Computed mean nearest-neighbour distance and formation energy for a set of crystals of three elements

Below are 12 crystals of three elements. For each one, UPET calculations at the PET-MAD-S 1.6 level give the mean nearest-neighbour distance and formation energy shown.

| crystal | structure | mean nearest-neighbour distance (Å) | formation energy (eV/atom) |
|---|---|---|---|
| ZrHfS4 | Imma | 2.55 | -1.832 |
| Al3Ga5N8 | Cm | 1.91 | -1.040 |
| ZnSiN2 | Pna2_1 | 1.81 | -1.002 |
| LaRuSi | P4/nmm | 2.65 | -0.832 |
| ZrPtSi2 | Pmn2_1 | 2.57 | -0.758 |
| TaV2C3 | Immm | 2.11 | -0.623 |
| K3Au3Sb2 | R-3m | 3.04 | -0.547 |
| Nb6AlGa | Pm-3 | 2.66 | -0.238 |
| La4Mg3Zn | Im-3m | 3.40 | -0.153 |
| In4Sb3N | Cm | 2.49 | -0.020 |
| Ga3Sb2N | P3m1 | 2.31 | 0.108 |
| Au4NCl | I-4m2 | 2.21 | 0.534 |

Of all entries, La4Mg3Zn shows the largest mean nearest-neighbour distance (3.40 Å) and ZnSiN2 the smallest (1.81 Å). In this table the mean nearest-neighbour distance does not follow the formation energy in any clear way.